Here I collect 20 zinc vacancies and give their defect formation energy, maximum shift of a host atom and outward shift of the neighbours, each calculated with SevenNet-0 using SevenNet 0.13.0.

```
crystal     crystal structure                                      defect  defect formation energy (eV)  max. shift of a host atom (Å)  mean outward shift of neighbours (Å)
LiZn2Ru               Heusler                Zn vacancy, cell of 31 atoms                          1.90                           0.34                                -0.107
MgZn3F8                  Immm  Zn vacancy (site 1 of 2), cell of 35 atoms                          7.31                           0.21                                 0.165
Mg2ZnO3                 P-3m1                Zn vacancy, cell of 23 atoms                          4.92                           0.09                                 0.084
Zn5CdTeSe5                 Cm  Zn vacancy (site 3 of 5), cell of 35 atoms                          2.09                           0.22                                -0.072
Mg2ZnCuO4               P-6m2                Zn vacancy, cell of 31 atoms                          2.78                           0.19                                 0.136
ZnO                 rock salt                Zn vacancy, cell of 53 atoms                          0.31                           0.13                                 0.131
Zn6Cd2SeS7               P3m1  Zn vacancy (site 3 of 6), cell of 47 atoms                          3.30                           0.13                                 0.020
ZnAl2Se4                  I-4                Zn vacancy, cell of 34 atoms                          2.51                           0.09                                -0.077
MgZnSe2                  P3m1                Zn vacancy, cell of 35 atoms                          2.67                           0.07                                 0.007
MgZn3O4                 Pm-3m                Zn vacancy, cell of 31 atoms                          3.68                           0.15                                 0.137
ZnS               zinc blende                Zn vacancy, cell of 31 atoms                          1.63                           0.06                                -0.047
MgZn5O6                    Cm  Zn vacancy (site 2 of 5), cell of 35 atoms                          5.19                           0.63                                 0.306
Zn3SeS2                  P3m1  Zn vacancy (site 2 of 6), cell of 35 atoms                          2.87                           0.16                                -0.048
MgZnGe2O6                  R3                Zn vacancy, cell of 39 atoms                          4.74                           0.17                                 0.091
ZnGa2O4                spinel                Zn vacancy, cell of 27 atoms                          6.24                           0.09                                 0.092
Zn4SO3                  P-43m                Zn vacancy, cell of 31 atoms                          3.45                           0.46                                 0.147
Mg2Zn3O5                  R3m  Zn vacancy (site 2 of 3), cell of 29 atoms                          5.42                           0.33                                 0.293
ZnCd2Te3                 P3m1  Zn vacancy (site 2 of 2), cell of 35 atoms                          1.57                           0.34                                -0.078
LuZnCuAs2                P3m1                Zn vacancy, cell of 29 atoms                          0.88                           0.15                                -0.052
TiZn                CsCl type                Zn vacancy, cell of 31 atoms                          1.50                           0.12                                -0.120
```

The highest defect formation energy in the table belongs to the Zn vacancy in MgZn3F8, at 7.31 eV, and the lowest to the Zn vacancy in ZnO, at 0.31 eV. As a tendency, the defect formation energy and the outward shift of the neighbours rise together in this table.

Compare the Zn vacancy in ZnAl2Se4 with the Zn vacancy in ZnO. Although the Zn vacancy in ZnAl2Se4 has the higher defect formation energy, 2.51 eV against 0.31 eV, its outward shift of the neighbours of -0.077 Å is smaller than that of the Zn vacancy in ZnO, 0.131 Å. The tendency is likewise broken by the Zn vacancy in LiZn2Ru and the Zn vacancy in LuZnCuAs2: the defect formation energy is higher for the Zn vacancy in LiZn2Ru (1.90 eV) than for the Zn vacancy in LuZnCuAs2 (0.88 eV), but the outward shift of the neighbours is smaller for the Zn vacancy in LiZn2Ru (-0.107 Å) than for the Zn vacancy in LuZnCuAs2 (-0.052 Å). Of the crystals in the table, 8 contain magnesium. Their mean defect formation energy is 4.59 eV, while the others average 2.35 eV.

I treat the defects as neutral and give their energies for exchange of atoms with the pure elements.